Films with (010) faces that contain sulfur, calculated mean nearest-neighbour distance and surface energy

In the table below, 9 films with (010) faces that contain sulfur are listed together with their mean nearest-neighbour distance and surface energy, which were calculated with PET-OMat-S using UPET.

```
crystal,crystal structure,film,mean nearest-neighbour distance (Å),surface energy (J/m²)
NaY2ScS4(010),C2/m,3.9 Å,2.59,0.8
BaSeS(010),Cc,7.4 Å,2.57,0.5
SnS(010),Pnma,6.0 Å,2.52,0.4
Pb6SeS5(010),C2/m,12.8 Å,2.79,0.3
ScInS3(010),Cm,3.8 Å,2.43,0.2
SrSnS2(010),P2_1/c,17.5 Å,2.73,0.2
Ga2In2Te5S(010),Cm,8.3 Å,2.58,0.2
Sn2Pb3S5(010),C2/m,8.4 Å,2.69,0.2
Ge2TeS(010),Cm,4.0 Å,2.52,0.2
```

No clear relation between the mean nearest-neighbour distance and the surface energy is seen in this table. Of the crystals listed, Pb6SeS5(010) has the largest mean nearest-neighbour distance, at 2.79 Å, and ScInS3(010) the smallest, at 2.43 Å. BaSeS(010) and Ga2In2Te5S(010) have nearly the same mean nearest-neighbour distance (2.57 Å and 2.58 Å), but clearly different values of the surface energy (0.5 J/m² and 0.2 J/m²).